This table presents the effective hole mass, band gap and net spin moment per atom of 6 crystals that contain sulfur. The values were computed with r2SCAN using GPAW 26.7.0. The mean atomic mass is not a result of the calculations but follows directly from the chemical formula.

```json
[
  {"crystal": "K2MnS2", "structure": "Ibam", "hole mass (mₑ)": 1.13, "mean atomic mass (u)": 39.45, "band gap (eV)": 1.887, "net moment per atom (μB)": 1.0},
  {"crystal": "BaFe2S4", "structure": "I4/m", "hole mass (mₑ)": 1.82, "mean atomic mass (u)": 53.89, "band gap (eV)": 1.247, "net moment per atom (μB)": 0.0},
  {"crystal": "Mn2Cu4SiGeS8", "structure": "Pm", "hole mass (mₑ)": 0.60, "mean atomic mass (u)": 45.08, "band gap (eV)": 0.916, "net moment per atom (μB)": 0.6},
  {"crystal": "Rb4MoS4", "structure": "P-43m", "hole mass (mₑ)": 2.36, "mean atomic mass (u)": 62.90, "band gap (eV)": 0.829, "net moment per atom (μB)": 0.2},
  {"crystal": "MnCu2GeS4", "structure": "Pmn2_1", "hole mass (mₑ)": 0.46, "mean atomic mass (u)": 47.86, "band gap (eV)": 0.762, "net moment per atom (μB)": 0.6},
  {"crystal": "Cr4Se3S3", "structure": "R3", "hole mass (mₑ)": 0.41, "mean atomic mass (u)": 54.11, "band gap (eV)": 0.459, "net moment per atom (μB)": 0.0}
]
```

As a rule, those crystals whose mean atomic mass is higher have a net spin moment per atom that is smaller. Not every pair follows the trend. Rb4MoS4, whose mean atomic mass is higher than that of BaFe2S4 (62.90 u versus 53.89 u), has a net spin moment per atom of 0.2 μB, which is larger than the 0.0 μB found for BaFe2S4.